**Minimum direct gap, ionisation energy and electron affinity of sheets that contain selenium**

Computed with PW91 (GPAW): minimum direct gap, ionisation energy and electron affinity for 6 sheets that contain selenium. Geometries come from an earlier relaxation with rev-vdW-DF2.

```json
[
  {"crystal": "PbSe", "form": "single layer", "minimum direct gap (eV)": 1.241, "ionisation energy (eV)": 4.48, "electron affinity (eV)": 3.242},
  {"crystal": "WMoTe3Se", "form": "2 layers", "minimum direct gap (eV)": 1.124, "ionisation energy (eV)": 4.52, "electron affinity (eV)": 3.592},
  {"crystal": "GeSe", "form": "single layer", "minimum direct gap (eV)": 1.152, "ionisation energy (eV)": 4.60, "electron affinity (eV)": 3.443},
  {"crystal": "Ge2SeS", "form": "2 layers", "minimum direct gap (eV)": 1.192, "ionisation energy (eV)": 4.70, "electron affinity (eV)": 3.519},
  {"crystal": "WSe2", "form": "turned 180°, Se over Se", "minimum direct gap (eV)": 1.639, "ionisation energy (eV)": 5.06, "electron affinity (eV)": 3.543},
  {"crystal": "MoSe2", "form": "4 layers", "minimum direct gap (eV)": 1.423, "ionisation energy (eV)": 5.08, "electron affinity (eV)": 4.129}
]
```

At 4.129 eV, the electron affinity of MoSe2 is the largest here. The electron affinity of PbSe, 3.242 eV, is the smallest. Crystals with a larger electron affinity mostly have a higher ionisation energy too. Compare WMoTe3Se and Ge2SeS: the electron affinity of WMoTe3Se is larger (3.592 eV against 3.519 eV), while its ionisation energy is lower (4.52 eV against 4.70 eV).